**Computed lattice parameter a and density of states near the Fermi level for crystals of space group Pm-3m that contain nitrogen**

Listed below are 8 crystals of space group Pm-3m that contain nitrogen together with their lattice parameter a and density of states near the Fermi level. These values were obtained from PBE calculations in SIESTA.

| crystal | a (Å) | DOS within 0.2 eV of the Fermi level (states/eV per atom) |
|---|---|---|
| ZnBi3N | 5.00 | 0.538 |
| Zr4CN3 | 4.63 | 0.298 |
| Sc3TiN4 | 4.44 | 0.167 |
| ZrTi3N4 | 4.37 | 0.435 |
| Ta4N | 4.29 | 0.684 |
| ZnIr3N | 4.08 | 0.789 |
| CdNi3N | 3.87 | 0.728 |
| Co3InN | 3.85 | 0.598 |

As a rule, though not without exceptions, the crystals with the larger lattice parameter a are those with the lower density of states near the Fermi level. This does not hold for ZnBi3N and Sc3TiN4. The lattice parameter a is 5.00 Å for ZnBi3N and 4.44 Å for Sc3TiN4, whereas the density of states near the Fermi level is 0.538 states/eV per atom for ZnBi3N and 0.167 states/eV per atom for Sc3TiN4, so that the density of states near the Fermi level of ZnBi3N is higher. At 5.00 Å, the lattice parameter a of ZnBi3N is the largest in this set. That of Co3InN, at 3.85 Å, is the smallest.